Below are 10 films with (0001) faces with their surface energy and density of states near the Fermi level. All values were calculated with PBE using VASP.

```
crystal       crystal structure    film  surface energy (J/m²)  DOS within 0.2 eV of the Fermi level (states/eV per atom)
Pd(0001)                    hcp  18.5 Å                   1.25                                                      2.423
Zr(0001)                    hcp   5.2 Å                   1.52                                                      1.730
RhRu2(0001)           CdI2 type  13.2 Å                   2.84                                                      1.400
Co3W(0001)             P6_3/mmc   4.1 Å                   2.59                                                      1.142
Ti2O3(0001)                R-3c   9.3 Å                   1.54                                                      1.053
CoCu2(0001)               P-3m1  19.0 Å                   1.42                                                      0.831
K(0001)                     hcp  11.7 Å                   0.10                                                      0.820
Al(0001)               P6_3/mmc  11.7 Å                   0.84                                                      0.439
Mg3Au(0001)               P-3c1   8.6 Å                   0.78                                                      0.287
Li2AgP(0001)           P6_3/mmc  11.5 Å                   0.45                                                      0.069
```

The density of states near the Fermi level and the surface energy broadly move together: crystals with a higher density of states near the Fermi level generally have a higher surface energy. For Pd(0001) and Co3W(0001) the order is different: Pd(0001) has the higher density of states near the Fermi level (2.423 states/eV per atom versus 1.142 states/eV per atom), while its surface energy (1.25 J/m²) is lower than that of Co3W(0001) (2.59 J/m²). K(0001) and Mg3Au(0001) also run against the tendency. The density of states near the Fermi level of K(0001) is higher (0.820 states/eV per atom versus 0.287 states/eV per atom), but its surface energy is lower than that of Mg3Au(0001) (0.10 J/m² versus 0.78 J/m²).